This table holds calculated change in volume per atom and distance to the site's neighbours for 15 point defects in crystals that contain aluminium. The method is PET-MAD-S 1.6, and the program is UPET.

| crystal | crystal structure | defect | change in volume (%) | mean distance to neighbours (Å) |
|---|---|---|---|---|
| Sc5AlN6 | P2/m | 20% Mg | -1.3 | 2.264 |
| TiAl2W3C2 | P-3m1 | 25% O | -1.7 | 2.200 |
| AlPt3 | Cu3Au type | Pb-doped, cell of 32 atoms | 1.9 | 2.849 |
| AlCu | R-3m | Sn-doped, cell of 32 atoms | 2.6 | 2.787 |
| YAl2Ge2 | P-3m1 | Ga-doped, cell of 30 atoms | -0.1 | 2.518 |
| Al3In2As5 | Imm2 | S-doped, cell of 30 atoms | -0.3 | 2.577 |
| Al3Ga3SbAs3P2 | P31m | Sn-doped, cell of 36 atoms | 1.4 | 2.606 |
| NaAlGe | P4/nmm | Sn-doped, cell of 24 atoms | 2.4 | 2.780 |
| AlGa2InSe6 | R3 | Zn-doped, cell of 30 atoms | -0.2 | 2.616 |
| Al2Ga2SiO8 | C2/m | Sn-doped, cell of 26 atoms | 2.6 | 1.967 |
| Al6Cu2Ru | Cmmm | 8.33% Pb | 3.7 | 2.660 |
| Al | I4/mmm | 6.25% Ir | -3.6 | 2.759 |
| Al2Ga4As5N | Pm | Sn-doped, cell of 24 atoms | 2.5 | 2.553 |
| Al3Ni2 | P-3m1 | Hg-doped, cell of 30 atoms | 1.5 | 2.736 |
| ZrAl2Ga | I4/mmm | Zn-doped, cell of 36 atoms | -0.1 | 2.921 |

Of all entries, Zn-doped ZrAl2Ga has the largest distance to the site's neighbours (2.921 Å) and Sn-doped Al2Ga2SiO8 the smallest (1.967 Å). Here change in volume per atom says little about distance to the site's neighbours.